Films with (0001) faces, with computed mean nearest-neighbour distance and surface energy

Calculations with PET-OMat-S in UPET were carried out for 16 films with (0001) faces, and the resulting mean nearest-neighbour distance and surface energy are tabulated below.

| crystal | crystal structure | film | mean nearest-neighbour distance (Å) | surface energy (J/m²) |
|---|---|---|---|---|
| NbSi2(0001) | P6_422 | 8.8 Å | 2.5629 | 1.869 |
| Li(0001) | hcp | 10.0 Å | 2.9612 | 0.451 |
| Al3Pt2(0001) | P-3m1 | 10.5 Å | 2.5557 | 1.357 |
| LiFe6Ge4(0001) | R-3m | 12.7 Å | 2.4791 | 1.338 |
| Sc(0001) | hcp | 10.2 Å | 3.1243 | 1.069 |
| WSi2(0001) | P6_422 | 8.9 Å | 2.5177 | 1.659 |
| Cu3AuO2(0001) | R-3m | 5.8 Å | 1.9148 | 0.480 |
| Li2MgPb(0001) | P6_3/mmc | 8.6 Å | 2.8677 | 0.268 |
| In3Ni2(0001) | P-3m1 | 10.6 Å | 2.6542 | 0.940 |
| Al(0001) | P6_3/mmc | 7.1 Å | 2.8397 | 0.742 |
| Ce2O3(0001) | P-3m1 | 5.9 Å | 2.3832 | 0.624 |
| Te(0001) | P3_121 | 9.9 Å | 2.8388 | 0.316 |
| Co(0001) | hcp | 13.9 Å | 2.4480 | 2.106 |
| Cu(0001) | hcp | 10.3 Å | 2.5514 | 1.399 |
| Ti(0001) | P6/mmm | 14.9 Å | 2.6749 | 1.764 |
| Hf(0001) | hcp | 15.0 Å | 3.0987 | 1.840 |

The surface energy and the mean nearest-neighbour distance appear to vary independently of each other in this set. The crystals NbSi2(0001) and Hf(0001) have nearly the same surface energy (1.869 J/m² and 1.840 J/m²), yet their values of mean nearest-neighbour distance differ clearly: 2.5629 Å against 3.0987 Å. Of the crystals listed, Sc(0001) has the largest mean nearest-neighbour distance (3.1243 Å), while Cu3AuO2(0001) has the smallest mean nearest-neighbour distance (1.9148 Å).